# Computed density of states near the Fermi level, defect formation energy and maximum shift of a host atom: point defects in crystals that contain silicon

The table lists density of states near the Fermi level, defect formation energy and maximum shift of a host atom for 12 point defects in crystals that contain silicon, calculated with r2SCAN in VASP.

```
crystal     crystal structure                                                             defect  DOS within 0.4 eV of the Fermi level (states/eV per atom)  defect formation energy (eV)  max. shift of a host atom (Å)
Cr3Si                   Pm-3n                                Cr-on-Si antisite, cell of 32 atoms                                                       0.73                           2.8                           0.02
CoNiSi4                P4/mmm                                       Si vacancy, cell of 23 atoms                                                       0.29                           2.3                           0.04
ZrTaSi2                  R-3m                                       Si vacancy, cell of 27 atoms                                                       0.41                           1.6                           0.09
TaWMoSi6                   Cm  Ta-on-Si antisite (next to 3 Mo, 5 Si and 2 Ta), cell of 27 atoms                                                       0.21                           2.0                           0.09
CoNi3Si8                 Pmmm                                  Ni interstitial, cell of 25 atoms                                                       0.19                           0.9                           0.09
TiTaSi4                P2_1/m                         Si vacancy (site 4 of 4), cell of 23 atoms                                                       0.29                           0.3                           0.13
MoSiC2                  P-4m2                                       Mo vacancy, cell of 31 atoms                                                       0.52                           1.5                           0.16
Ti3IrSi4                   Pm                         Si vacancy (site 2 of 4), cell of 31 atoms                                                       0.53                           1.1                           0.16
TiSi2                    Cmcm                                       Ti vacancy, cell of 29 atoms                                                       0.26                           1.4                           0.16
TaW2MoSi8                P2/m                                   B interstitial, cell of 25 atoms                                                       0.16                           1.5                           0.26
HfTiTa2Si8                 Pm                         Si vacancy (site 5 of 8), cell of 23 atoms                                                       0.28                          -0.5                           0.40
Si3C                     P3m1                                   C interstitial, cell of 37 atoms                                                       0.16                           0.1                           1.19
```

The defect formation energy and the maximum shift of a host atom tend to move in opposite directions: a higher defect formation energy mostly comes with a smaller maximum shift of a host atom. The B interstitial in TaW2MoSi8 does not fit this trend. Its defect formation energy is higher than that of the Si vacancy in TiTaSi4 (1.5 eV against 0.3 eV), yet its maximum shift of a host atom is larger (0.26 Å against 0.13 Å).

Defect energies are for neutral defects, with atoms exchanged with the pure elements.